## Crystals of space group P2, formation energy, lattice parameter b and lattice parameter a

Below are 6 crystals of space group P2 with their formation energy, lattice parameter b and lattice parameter a. I computed every value in SIESTA at the WC level.

\begin{tabular}{lrrr}
\hline
crystal & formation energy (eV/atom) & b (Å) & a (Å) \\
\hline
TiNbMoSi6 & -0.6071 & 6.5155 & 4.7070 \\
ZrHfTi2S8 & -1.4634 & 7.1124 & 5.4778 \\
TiVMoSi6 & -0.5895 & 6.4292 & 4.6218 \\
TiTaMoSi6 & -0.5920 & 6.5097 & 4.6980 \\
HfTiMoSi6 & -0.5912 & 6.5790 & 4.7438 \\
ZrTiMoSi6 & -0.5975 & 6.5979 & 4.7600 \\
\hline
\end{tabular}

On the whole, a higher formation energy goes with a smaller lattice parameter a in this table. This does not hold for HfTiMoSi6 and TiNbMoSi6: HfTiMoSi6 has the higher formation energy of the two, -0.5912 eV/atom against -0.6071 eV/atom, and still the larger lattice parameter a, 4.7438 Å against 4.7070 Å.

Along TiVMoSi6 -0.5895 eV/atom, TiNbMoSi6 -0.6071 eV/atom, TiTaMoSi6 -0.5920 eV/atom, where one element moves down its group, the formation energy does not change in one direction. The formation energy is highest for TiVMoSi6, at -0.5895 eV/atom, and lowest for ZrHfTi2S8, at -1.4634 eV/atom.